## Maximum zone-centre phonon frequency without LO shift and formation energy in a set of crystals of space group P4/mmm

The table gives the maximum zone-centre phonon frequency without LO shift and formation energy of 8 crystals of space group P4/mmm, all of which I computed at the PET-MAD-S 1.6 level using UPET 0.3.1.

```
crystal,"max. phonon at Γ, no LO shift (cm⁻¹)",formation energy (eV/atom)
Rb2Sn2H5Br,1129,-0.1453
BaNa4S2Cl2,320,-1.7285
NbRu2Mo,233,-0.0389
NbCu2Pt,212,-0.0600
SrMgBr4,189,-1.9569
KAgBr2,175,-1.1727
InAuPd2,174,-0.4560
NaPb,171,-0.2261
```

At the upper end of the formation energy values lies NbRu2Mo with −0.0389 eV/atom. At the lower end lies SrMgBr4 with −1.9569 eV/atom. No consistent trend links the maximum zone-centre phonon frequency without LO shift to the formation energy among these crystals.